Crystals that contain nitrogen compared by maximum atomic spin moments

The table lists the maximum atomic spin moments of 19 crystals that contain nitrogen, calculated with PBEsol in FLEUR. The mean atomic mass is obtained from the formula alone and is not an outcome of the calculations.

```
crystal      structure  max. spin moment of an atom (μB)  mean atomic mass (u)
SrEuNF             R3m                               6.7                  68.1
HfCr3N4          Pm-3m                               2.5                  48.8
Zr4Cr3N7          C2/m                               2.4                  44.2
Cr3Mo4N7          C2/m                               2.4                  45.6
Nb2CrN3         I4/mmm                               2.3                  46.6
Fe3RhN           Pm-3m                               2.3                  56.9
TaCrN2          P4/mmm                               2.3                  65.2
Mn2Co2N           Cmmm                               2.2                  48.3
Ti2NbVCr2N6      P-3m1                               2.1                  35.6
ZrTiCr2N4         Pmm2                               2.1                  37.4
ZrCrN2           P-3m1                               2.1                  42.8
HfTiCrN3          P3m1                               2.0                  53.4
Mn2Fe2N           Cmmm                               1.9                  47.1
TiCrWN3          P-3m1                               1.9                  54.3
PrN          rock salt                               1.7                  77.5
Nb2CrWN4          Amm2                               1.3                  59.7
Nb2CrWN4          Fmm2                               1.3                  59.7
Ti4Fe2CN         P-3m1                               0.9                  41.1
Ni4N             Pm-3m                               0.6                  49.8
```

In this set of crystals, maximum atomic spin moment and mean atomic mass appear to be unrelated. SrEuNF has the largest maximum atomic spin moment in the table (6.7 μB). The smallest maximum atomic spin moment is found for Ni4N (0.6 μB).